What follows are 9 crystals of the Cu3Au type with their longitudinal speed of sound, lattice parameter a and bulk modulus. Every value comes from our own PBEsol calculations in the unnamed code.

| crystal | longitudinal speed of sound (km/s) | a (Å) | bulk modulus (GPa) |
|---|---|---|---|
| Th3Na | 2.8 | 4.946 | 48.66 |
| AlNi3 | 6.5 | 3.519 | 203.93 |
| MnPt3 | 4.6 | 3.873 | 250.15 |
| FePt3 | 4.6 | 3.857 | 259.21 |
| TiPt3 | 4.9 | 3.899 | 266.73 |
| VRu3 | 6.8 | 3.758 | 306.45 |
| Rh3Ru | 6.7 | 3.776 | 308.82 |
| Ru3Mo | 6.9 | 3.809 | 326.68 |
| RhRu3 | 7.0 | 3.769 | 332.37 |

No crystal in the table has a lattice parameter a above that of Th3Na (4.946 Å) or below that of AlNi3 (3.519 Å). If you sort by longitudinal speed of sound, you will see the lattice parameter a fall as the longitudinal speed of sound rises for most of the crystals, though not for every one. Take Ru3Mo (longitudinal speed of sound 6.9 km/s, lattice parameter a 3.809 Å) and AlNi3 (longitudinal speed of sound 6.5 km/s, lattice parameter a 3.519 Å). The first has the higher longitudinal speed of sound, but its lattice parameter a is larger, which goes against the trend.